Calculated maximum shift of a host atom and outward shift of the neighbours of point defects in crystals that contain germanium

What follows is a table of 19 point defects in crystals that contain germanium together with their maximum shift of a host atom and outward shift of the neighbours, each value calculated with PET-OMat-S in UPET.

```
crystal	crystal structure	defect	max. shift of a host atom (Å)	mean outward shift of neighbours (Å)
Si2Ge3	R-3m	Ge vacancy (next to 4 Si), cell of 29 atoms	0.626	-0.31
Fe6Ge2B	P-62m	Fe-on-Ge antisite, cell of 27 atoms	0.176	0.01
Si3Ge3N8	R-3m	Ge vacancy (4-fold site), cell of 27 atoms	0.177	0.14
V6HgGe	Pm-3	Hg-on-Ge antisite, cell of 32 atoms	0.109	0.11
Si4GeSnC4	P3m1	Si vacancy (site 1 of 4), cell of 29 atoms	0.363	0.06
Si7GeSn2	R3m	Ge-on-Sn antisite (next to 1 Ge and 3 Si), cell of 30 atoms	0.140	-0.14
MnFe2Ge	R-3m	Mn vacancy, cell of 31 atoms	0.021	0.00
Si5Ge	I-4m2	Si-on-Ge antisite, cell of 30 atoms	0.039	-0.04
HfGe2	Cmcm	Hf vacancy, cell of 29 atoms	0.153	-0.08
Ge	R-3	Ge vacancy (site 1 of 2), cell of 31 atoms	0.645	0.02
GeSnO4	I-4m2	O vacancy (next to 1 Ge and 2 Sn), cell of 29 atoms	0.418	-0.17
W2Si3Ge	Cmmm	Ge-on-Si antisite (next to 1 Ge, 4 Si and 5 W), cell of 24 atoms	0.027	0.02
Si5Ge3	P-43m	Si-on-Ge antisite, cell of 32 atoms	0.040	-0.04
Si2GeN4	Pm	Si vacancy (site 4 of 4), cell of 27 atoms	0.264	0.18
Si5Ge4Sn3	P3m1	Si vacancy (site 1 of 5), cell of 35 atoms	0.373	-0.14
Ge4Sn	C2/m	Sn-on-Ge antisite (site 2 of 4), cell of 30 atoms	0.141	0.13
Si3Ge5	R3m	Si vacancy (site 2 of 3), cell of 31 atoms	0.368	-0.13
Ge2SiN4	Imma	Ge vacancy (4-fold site), cell of 27 atoms	0.423	0.26
Fe3Ge	Cu3Au type	Ge vacancy, cell of 31 atoms	0.040	-0.04
```

- The largest maximum shift of a host atom in this set belongs to the Ge vacancy in Ge (0.645 Å), and the smallest maximum shift of a host atom belongs to the Mn vacancy in MnFe2Ge (0.021 Å).
- In this table, maximum shift of a host atom and outward shift of the neighbours show no clear relation to each other.
- The 3 crystals that contain iron have a mean maximum shift of a host atom of 0.079 Å, while the remaining crystals average 0.269 Å.
- A similar maximum shift of a host atom, 0.140 Å for the Ge-on-Sn antisite in Si7GeSn2 and 0.141 Å for the Sn-on-Ge antisite in Ge4Sn, does not lead to a similar outward shift of the neighbours here: the values are -0.14 Å and 0.13 Å.